### Calculated defect formation energy, maximum shift of a host atom and outward shift of the neighbours for point defects in crystals that contain cadmium

The table below lists defect formation energy, maximum shift of a host atom and outward shift of the neighbours for 16 point defects in crystals that contain cadmium, all calculated with PET-OMat-S in UPET 0.3.1.

```
crystal,crystal structure,defect,defect formation energy (eV),max. shift of a host atom (Å),mean outward shift of neighbours (Å)
CdHgSeS,R3m,"Cd-on-Hg antisite, cell of 28 atoms",-1.0,0.027,-0.023
MgCdTe2,R3m,"Mg-on-Cd antisite, cell of 28 atoms",-0.8,0.044,-0.043
Zn5CdSe3S3,P3m1,"S-on-Se antisite (next to 3 Cd and 1 Zn), cell of 36 atoms",-0.3,0.103,-0.090
Zn4CdSeS4,R3m,"Cd-on-Zn antisite (site 3 of 4), cell of 30 atoms",0.4,0.154,0.151
Cd2HgS3,P3m1,"Hg-on-Cd antisite (site 2 of 2), −1% biaxial strain in the (0001) plane, cell of 24 atoms",1.1,0.022,0.021
NaCdSb,Pnma,"Na vacancy, cell of 23 atoms",1.2,0.091,-0.027
Zn2Cd3HgSe6,P3m1,"Se vacancy (site 3 of 6), cell of 35 atoms",1.7,1.719,0.072
Cd3Te2Se,C2,"Te-on-Cd antisite (next to 2 Se and 2 Te), cell of 24 atoms",1.8,1.105,0.254
Mg2CdHgTe4,Cm,"Hg vacancy, cell of 31 atoms",1.9,0.245,-0.215
ZnCdSeS,R3m,"S vacancy, cell of 27 atoms",2.4,0.544,-0.260
Cd2TeSe,P3m1,"Se vacancy, cell of 35 atoms",2.5,0.903,-0.036
ZnCdTe2,R3m,"Cd-on-Te antisite (next to 3 Cd and 1 Zn), cell of 28 atoms",2.7,0.197,0.051
Cd2SeS,P3m1,"S vacancy, cell of 35 atoms",2.7,0.964,-0.208
Mg2Zn3CdS6,P3m1,"S vacancy (site 6 of 6), cell of 35 atoms",3.5,0.704,-0.047
MgZn2CdS4,Amm2,"Cd vacancy, cell of 31 atoms",3.8,0.116,-0.100
ZnCdSiO4,I2_12_12_1,"Cd-on-Si antisite, cell of 28 atoms",9.7,0.679,0.422
```

Of all crystals in the table, the Cd-on-Si antisite in ZnCdSiO4 has the largest outward shift of the neighbours (0.422 Å) and the S vacancy in ZnCdSeS the smallest outward shift of the neighbours (-0.260 Å). Outward shift of the neighbours and defect formation energy look unrelated in this set, at least as far as we can tell from the table. For the record: neutral defects only, and the energies assume atoms are exchanged with the pure elements.